**A table of maximum shift of a host atom, density of states near the Fermi level and defect formation energy for point defects in crystals that contain germanium**

For 8 point defects in crystals that contain germanium, the maximum shift of a host atom, density of states near the Fermi level and defect formation energy were calculated with r2SCAN in the unnamed code, and the results are collected below.

```
crystal	crystal structure	defect	max. shift of a host atom (Å)	DOS within 0.4 eV of the Fermi level (states/eV per atom)	defect formation energy (eV)
Si5Ge3Sn6	Cm	Sn-on-Si antisite (next to 2 Si and 2 Sn), cell of 28 atoms	0.187	0.07	0.171
Si8Ge5Sn	R3m	Sn-on-Ge antisite (site 1 of 5), cell of 42 atoms	0.137	0.08	0.465
LaCu2Ge2	I4/mmm	H interstitial, cell of 26 atoms	0.136	0.23	0.513
Ge7Pb	Pmm2	Pb-on-Ge antisite (site 4 of 5), cell of 32 atoms	0.192	0.07	0.773
Si3GeSn2C4	P3m1	Ge-on-C antisite (next to 1 Si), cell of 40 atoms	0.432	0.07	3.198
Co2Ni2Si7Ge	Fmm2	B interstitial, cell of 25 atoms	0.484	0.19	3.625
Si4GeSn2C5	Cm	C interstitial, cell of 37 atoms	0.644	0.10	3.719
Si5GeC4	Imm2	C vacancy (site 2 of 2), cell of 29 atoms	0.478	0.10	3.892
```

Of the crystals in the table, the C vacancy in Si5GeC4 has the highest defect formation energy, at 3.892 eV, while the Sn-on-Si antisite in Si5Ge3Sn6 has the lowest, at 0.171 eV. Crystals with a larger maximum shift of a host atom tend to have a higher defect formation energy as well.

The Sn-on-Si antisite in Si5Ge3Sn6 and the H interstitial in LaCu2Ge2 provide a counterexample. The maximum shift of a host atom of the Sn-on-Si antisite in Si5Ge3Sn6 is larger (0.187 Å against 0.136 Å), but the defect formation energy of the Sn-on-Si antisite in Si5Ge3Sn6 is lower (0.171 eV against 0.513 eV). Among the crystals, 3 contain carbon. Their defect formation energy averages 3.603 eV, while that of the others averages 1.109 eV.

All defects considered here are neutral, with energies given for atoms exchanged with the pure elements.